**Density and volume per atom for crystals of three elements**

Calculations with PBE in Quantum ESPRESSO 7.5 gave the density and volume per atom shown here. The table contains 12 crystals of three elements. No calculation was needed for the mean atomic mass. The formula determines it.

```
crystal,structure,density (g/cm³),volume per atom (Å³),mean atomic mass (u)
Sn2Pb3S5,C2/m,6.45,26.256,101.9
In5Sb3P2,I-4m2,5.17,32.134,100.1
In4As3P,P-43m,5.15,28.811,89.4
SrRuSe3,cubic perovskite,5.74,24.632,85.1
Ta2NbN3,P-62c,11.92,11.533,82.8
AlInAs2,R3m,4.58,26.423,72.9
HgSb2O6,P-31m,7.19,13.852,60.0
Zr4HfS10,R-3m,4.69,20.390,57.6
Fe2CoNi,P4/mmm,8.25,11.536,57.3
VFe2Si,Heusler,7.14,11.086,47.7
Mg3TeC,Pm-3m,3.88,18.200,42.5
Li4TiO4,Cmcm,2.53,10.171,15.5
```

Crystals with a larger volume per atom mostly have a higher mean atomic mass as well. This is a tendency, and exceptions occur. Zr4HfS10 and Ta2NbN3 form an exception. The volume per atom of Zr4HfS10 is 20.390 Å³, against 11.533 Å³ for Ta2NbN3. The mean atomic mass of Zr4HfS10 is 57.6 u, which is lower than the 82.8 u of Ta2NbN3.